None of the values below were measured. The lattice parameter a and band gap of these 9 crystals of space group R3m were calculated with PBEsol+D3(BJ) in VASP. No calculation was needed for the mean atomic mass, which the formula determines.

\begin{tabular}{lrrr}
\hline
crystal & a (Å) & band gap (eV) & mean atomic mass (u) \\
\hline
AlInAsP & 4.04 & 0.8 & 62 \\
AlCuSe2 & 3.92 & 0.0 & 62 \\
Al2TeSe & 3.86 & 0.7 & 65 \\
ZnCdAsCl & 4.33 & 0.0 & 72 \\
AlAgSe2 & 4.06 & 0.0 & 73 \\
ZnCdAsBr & 4.35 & 0.0 & 83 \\
In2AsP & 4.19 & 0.2 & 84 \\
AlInSbAs & 4.28 & 0.0 & 85 \\
Hg2TeSe & 4.43 & 0.0 & 152 \\
\hline
\end{tabular}

Looking at lattice parameter a alone, Hg2TeSe leads with 4.43 Å, and Al2TeSe trails with 3.86 Å. Where the mean atomic mass is higher, the lattice parameter a is mostly larger too. The tendency has exceptions, among them In2AsP and ZnCdAsCl. Although the mean atomic mass of In2AsP is higher, at 84 u against 72 u, its lattice parameter a is smaller: 4.19 Å against 4.33 Å. Among the 5 crystals that contain aluminium, the mean lattice parameter a is 4.03 Å. For all the others it is 4.33 Å.

One known tendency of PBEsol+D3(BJ) is to give band gaps smaller than measured.